**Computed elastic constant C44, transverse speed of sound, minimum optical phonon frequency and elastic constant C13 for crystals of three elements**

The values in the table below are the elastic constant C44, transverse speed of sound, minimum optical phonon frequency and elastic constant C13 of 7 crystals of three elements, calculated with PET-OMAD-S using UPET 0.3.1.

```
crystal   structure  C44 (GPa)  transverse speed of sound (km/s)  min. optical phonon at Γ (cm⁻¹)  C13 (GPa)
Al2NiCu      P4/mmm         98                               2.8                            150.6      125.5
Zr2TaGe2     P4/mbm         92                               2.8                             90.1      100.2
SrHCl      P6_3/mmc         29                               3.0                             84.5        3.2
GaIn4P5       I-4m2         44                               2.6                             53.9       54.0
Ag3PS4        I-42m         19                               1.8                             29.1       56.4
HgCdSe2         R3m         13                               1.5                             25.5       36.1
TaNbAs2        R-3m         85                               1.9                           -156.4      151.1
```

The elastic constant C44 follows the elastic constant C13 fairly well, in the sense that crystals whose elastic constant C13 is higher mostly have a higher elastic constant C44 too. An example that does not follow the pattern is Ag3PS4, whose elastic constant C13 of 56.4 GPa exceeds the 3.2 GPa of SrHCl, while the elastic constant C44 of Ag3PS4 (19 GPa) is lower than that of SrHCl (29 GPa). TaNbAs2 comes out with the highest elastic constant C13 in the table (151.1 GPa), and SrHCl with the lowest elastic constant C13 (3.2 GPa). The phonon frequencies below follow the usual convention, so a negative value stands for an imaginary frequency. Any such value tells us the structure is not stable as it stands.